# Results for crystals that contain arsenic: minimum direct gap and effective electron mass

This table contains minimum direct gap and effective electron mass of 6 crystals that contain arsenic, computed at the PBE level with VASP. The crystal structures had been relaxed beforehand with PBEsol. Unlike the other columns, the mean atomic mass follows from the formula alone.

```json
[
  {"crystal": "Rb2CuAsCl6", "structure": "P-3m1", "mean atomic mass (u)": 52.21, "minimum direct gap (eV)": 1.480, "electron mass (mₑ)": 0.594},
  {"crystal": "Al6Sb3As2P", "structure": "Pm", "mean atomic mass (u)": 59.00, "minimum direct gap (eV)": 0.596, "electron mass (mₑ)": 0.176},
  {"crystal": "Al6SbAs3P2", "structure": "Cm", "mean atomic mass (u)": 47.53, "minimum direct gap (eV)": 1.099, "electron mass (mₑ)": 0.331},
  {"crystal": "NbAsO4", "structure": "Pna2_1", "mean atomic mass (u)": 38.64, "minimum direct gap (eV)": 2.961, "electron mass (mₑ)": 2.891},
  {"crystal": "AuAsO2", "structure": "R-3m", "mean atomic mass (u)": 75.97, "minimum direct gap (eV)": 1.661, "electron mass (mₑ)": 0.413},
  {"crystal": "InNi2AsO6", "structure": "R3", "mean atomic mass (u)": 40.31, "minimum direct gap (eV)": 0.436, "electron mass (mₑ)": 0.298}
]
```

Where the effective electron mass is larger, the minimum direct gap is usually larger too. Not all crystals follow this pattern. For Rb2CuAsCl6, the effective electron mass is 0.594 mₑ and thus larger than the 0.413 mₑ of AuAsO2, while the minimum direct gap of Rb2CuAsCl6 (1.480 eV) is smaller than that of AuAsO2 (1.661 eV). The effective electron mass ranges from 0.176 mₑ for Al6Sb3As2P to 2.891 mₑ for NbAsO4.